Here are 19 point defects in crystals that contain nitrogen with their density of states near the Fermi level and substitution energy, all calculated with PBEsol in GPAW.

\begin{tabular}{lrrrr}
\hline
crystal & crystal structure & defect & DOS within 0.4 eV of the Fermi level (states/eV per atom) & substitution energy (eV) \\
\hline
Zr4Al2CN & P-3m1 & O-doped, cell of 32 atoms & 0.38 & -3.712 \\
TaNbCN & Amm2 & Zr-doped, cell of 24 atoms & 0.39 & -1.329 \\
VWN2 & Pmm2 & Mo-doped, cell of 32 atoms & 0.44 & -0.316 \\
HfNbN2 & P-6m2 & Ti-doped, cell of 36 atoms & 0.36 & -0.073 \\
Nb2MoN3 & P-6m2 & Ta-doped, cell of 24 atoms & 0.31 & 0.109 \\
Nb2CN & Amm2 & B-doped, cell of 24 atoms & 0.42 & 0.143 \\
Ti2CN & R-3m & B-doped, cell of 28 atoms & 0.30 & 0.954 \\
TaNb2N3 & P-6m2 & Mo-doped, cell of 24 atoms & 0.11 & 1.298 \\
HfN & rock salt & C-doped, cell of 32 atoms & 0.29 & 1.313 \\
TaNbN & P3m1 & W-doped, cell of 27 atoms & 0.43 & 1.360 \\
Zr3HfCN3 & P3m1 & B-doped, cell of 32 atoms & 0.27 & 1.370 \\
ZrN & rock salt & C-doped, cell of 32 atoms & 0.31 & 1.684 \\
MoN & P6\_3mc & S-doped, cell of 32 atoms & 0.43 & 1.698 \\
Hf2Ti3N5 & C2/m & C-doped, cell of 30 atoms & 0.38 & 1.719 \\
Zr2HfTiN2 & Amm2 & C-doped, cell of 24 atoms & 0.53 & 2.004 \\
CrMoCN & P-6m2 & Si-doped, cell of 32 atoms & 0.43 & 2.249 \\
ZrTaCN & P4/mmm & S-doped, cell of 32 atoms & 0.32 & 2.585 \\
ZrTi2N3 & P-3m1 & Mo-doped, cell of 24 atoms & 0.40 & 2.800 \\
HfTa2Nb3N6 & Amm2 & Pb-doped, cell of 24 atoms & 0.28 & 5.967 \\
\hline
\end{tabular}

Here the density of states near the Fermi level and the substitution energy seem unrelated, at least in any way the table makes clear. I treat the defects as neutral and take their energies for atoms exchanged with the pure elements.